For 9 films with (100) faces, net spin moment per atom, surface energy and density of states near the Fermi level were calculated with PBE using the unnamed plane-wave code. The results are listed below.

<table>
<tr><th>crystal</th><th>crystal structure</th><th>film</th><th>net moment per atom (μB)</th><th>surface energy (J/m²)</th><th>DOS within 0.2 eV of the Fermi level (states/eV per atom)</th></tr>
<tr><td>FeNi(100)</td><td>C2/m</td><td>12.4 Å</td><td>1.676</td><td>2.0</td><td>1.0</td></tr>
<tr><td>FeNi3(100)</td><td>Pmmn</td><td>4.1 Å</td><td>1.242</td><td>2.0</td><td>1.3</td></tr>
<tr><td>Co2Cu(100)</td><td>I4/mmm</td><td>5.1 Å</td><td>1.220</td><td>2.0</td><td>0.9</td></tr>
<tr><td>TaMn(100)</td><td>Cmmm</td><td>6.4 Å</td><td>1.112</td><td>2.3</td><td>0.9</td></tr>
<tr><td>CoCu(100)</td><td>C2/m</td><td>16.4 Å</td><td>0.814</td><td>1.7</td><td>0.9</td></tr>
<tr><td>LuMnCoSi2(100)</td><td>I-4m2</td><td>3.9 Å</td><td>0.739</td><td>1.8</td><td>0.8</td></tr>
<tr><td>MnFeGe4(100)</td><td>I422</td><td>5.9 Å</td><td>0.622</td><td>1.1</td><td>0.6</td></tr>
<tr><td>Co2Si(100)</td><td>Pnma</td><td>7.3 Å</td><td>0.544</td><td>2.3</td><td>1.1</td></tr>
<tr><td>GaCoAgO3(100)</td><td>Pmn2_1</td><td>4.0 Å</td><td>0.518</td><td>0.4</td><td>0.4</td></tr>
</table>

In most pairs of crystals, the one with the higher surface energy also has the higher density of states near the Fermi level. TaMn(100) and FeNi3(100) run against this tendency. TaMn(100) has the higher surface energy, 2.3 J/m² against 2.0 J/m², yet its density of states near the Fermi level is lower: 0.9 states/eV per atom against 1.3 states/eV per atom.